### Table of density of states near the Fermi level and work function for films that contain tellurium

For 8 films that contain tellurium, density of states near the Fermi level and work function as calculated with PBEsol using CP2K. Structures were relaxed beforehand with PBE.

```
crystal          crystal structure    film  DOS within 0.2 eV of the Fermi level (states/eV per atom)  work function (eV)
PdPtTe2(001)                  C2/m   6.8 Å                                                       0.54                4.53
Nb2TeC(100)                   Imm2   9.6 Å                                                       0.54                4.27
Pt3Te2Se4(100)                C2/m  10.1 Å                                                       0.50                5.29
MnCrTe2(11-20)                 R3m   6.6 Å                                                       0.50                4.76
ZrSnTe(100)                 P4/nmm  10.3 Å                                                       0.45                4.34
GeSb2Te4(10-11)               R-3m  11.2 Å                                                       0.44                4.85
AlCuTe2(11-20)                R-3m   6.0 Å                                                       0.41                4.51
CrTe(10-10)              NiAs type   3.6 Å                                                       0.36                4.57
```

No clear link between density of states near the Fermi level and work function appears here.